Computed band gaps for crystals that contain thallium

The table lists the band gaps of 20 crystals that contain thallium, calculated with PBEsol in VASP. All structures had first been relaxed with PBE. The mean atomic mass needed no calculation beyond the formula. Calculations of this kind do not tell whether every crystal here can be made. Some of them exist only on paper.

```
crystal,structure,band gap (eV),mean atomic mass (u)
ZnGaTlO4,R3m,0.270,58
KTlF3,Fm-3m,1.728,60
Mn2GaTlCo4,R-3m,0.000,77
GaTlFe2Co4,R-3m,0.000,78
Li3TlTe3,Pm-3m,0.000,87
CsTlCl3,Fm-3m,0.977,89
Tl3IrF6,Fm-3m,1.155,92
Tl3BiF6,Fm-3m,1.787,94
InTlCu2Se4,I-4,0.000,95
RbTlBi2O4,C2,1.835,96
MnTl2CoBr6,P-3m1,0.000,100
CsTlIF2,Imm2,1.885,100
CsTlBi2O4,C2,2.272,102
CsTlBrCl,P4mm,2.888,113
ZnTlCuSb2,Pmmm,0.000,115
TlMo3Te3,P6_3/m,0.000,125
Tl3ICl2,P-6m2,1.974,135
TlAgTe,Pnma,0.564,147
InTl,R-3m,0.000,160
Tl2Au,I4/mcm,0.000,202
```

We saw no clear link between the mean atomic mass and the band gap of these crystals. MnTl2CoBr6 and CsTlBi2O4 had nearly the same mean atomic mass, 100 u and 102 u, but clearly different band gap: 0.000 eV against 2.272 eV. Across the table, the 4 crystals that contain caesium had a mean band gap of 2.006 eV, and the others one of 0.582 eV.